**The mean nearest-neighbour distance and minimum direct gap of crystals that contain iodine**

The table below lists the mean nearest-neighbour distance and minimum direct gap of 17 crystals that contain iodine, which I calculated with PBEsol in GPAW.

```
crystal,structure,mean nearest-neighbour distance (Å),minimum direct gap (eV)
Cs2GeI3Cl3,R3m,2.7837,0.24
Cu2IBr,R3m,2.4742,0.54
Cu2IBr,P3m1,2.4736,0.55
CsGeI2Cl,Pmm2,2.8994,0.66
TaCu3As2I2,Cmm2,2.4527,0.81
K3IO,Pm-3m,2.8471,1.12
KInPI,R3m,2.9651,1.16
TlAgI2,P4/mmm,3.3480,1.19
Cs2KInI6,Fm-3m,3.2221,1.30
CsI3,Pnma,3.1288,1.90
RbAgI2,P-3m1,3.1812,2.20
Na2AgI3,P-3m1,3.1020,2.36
RbNa2BiI6,Fm-3m,3.3580,2.47
Ba2MgI2Cl4,I4/mmm,2.6704,3.57
KI,rock salt,3.4960,3.90
Rb2IBr,P4/mmm,3.5465,3.93
BaIBr,half-Heusler,3.4336,4.00
```

- If we sort the table by minimum direct gap, Cs2GeI3Cl3 comes at one end with 0.24 eV and BaIBr at the other with 4.00 eV.
- Where the mean nearest-neighbour distance is larger, the minimum direct gap is mostly larger as well.
- Not every pair fits. For TlAgI2 and Ba2MgI2Cl4 the mean nearest-neighbour distance is 3.3480 Å and 2.6704 Å, the minimum direct gap 1.19 eV and 3.57 eV, so TlAgI2 has the smaller minimum direct gap in spite of its larger mean nearest-neighbour distance.
- Here is another case that does not fit. Compared with TaCu3As2I2, Cs2GeI3Cl3 has the larger mean nearest-neighbour distance, 2.7837 Å against 2.4527 Å, and still its minimum direct gap is smaller: 0.24 eV as opposed to 0.81 eV.
- The mean minimum direct gap is 0.63 eV for the 3 crystals that contain copper and 2.14 eV for all others.